I ran PBEsol calculations in VASP 6.6.1 for 17 crystals of space group I-43d, and the table collects their volume per atom and density. The mean atomic mass column comes from the chemical formula alone.

| crystal | volume per atom (Å³) | density (g/cm³) | mean atomic mass (u) |
|---|---|---|---|
| Sn | 26.8 | 7.351 | 118.71 |
| Ga | 17.7 | 6.552 | 69.72 |
| Y3Au3Sb4 | 23.5 | 9.498 | 134.47 |
| La4Sn3 | 32.3 | 6.703 | 130.25 |
| Ba4As3 | 33.8 | 5.439 | 110.58 |
| Zr3As4 | 18.9 | 7.215 | 81.91 |
| In | 25.7 | 7.406 | 114.82 |
| Si3As4 | 20.5 | 4.441 | 54.85 |
| La4Sb3 | 31.3 | 6.984 | 131.56 |
| La3Pt3As4 | 21.8 | 9.906 | 130.17 |
| Si3Sb4O12 | 14.0 | 4.754 | 40.17 |
| Lu2C3 | 12.3 | 10.387 | 77.19 |
| Si3Bi4O12 | 14.3 | 6.805 | 58.53 |
| Ge3As4 | 22.1 | 5.554 | 73.94 |
| La4As3 | 26.8 | 6.914 | 111.49 |
| Zn | 15.1 | 7.185 | 65.38 |
| La4Pb3 | 33.2 | 8.401 | 168.18 |

Where the mean atomic mass is higher, the volume per atom is usually larger too. Y3Au3Sb4 does not fit the trend. Compared with Ba4As3, its mean atomic mass is higher (134.47 u against 110.58 u), while its volume per atom is smaller (23.5 Å³ against 33.8 Å³). Lu2C3 and Si3As4 likewise do not fit. Of the two, Lu2C3 has the higher mean atomic mass, 77.19 u as opposed to 54.85 u, yet I get a volume per atom of 12.3 Å³ for Lu2C3, which is smaller than the 20.5 Å³ of Si3As4. Volume per atom ranges from 12.3 Å³ for Lu2C3 up to 33.8 Å³ for Ba4As3. Mean volume per atom: 29.1 Å³ for the 5 crystals that contain lanthanum, 20.4 Å³ for all others. The mean atomic mass hardly separates La4Sb3 (131.56 u) from La3Pt3As4 (130.17 u). The volume per atom does: 31.3 Å³ against 21.8 Å³.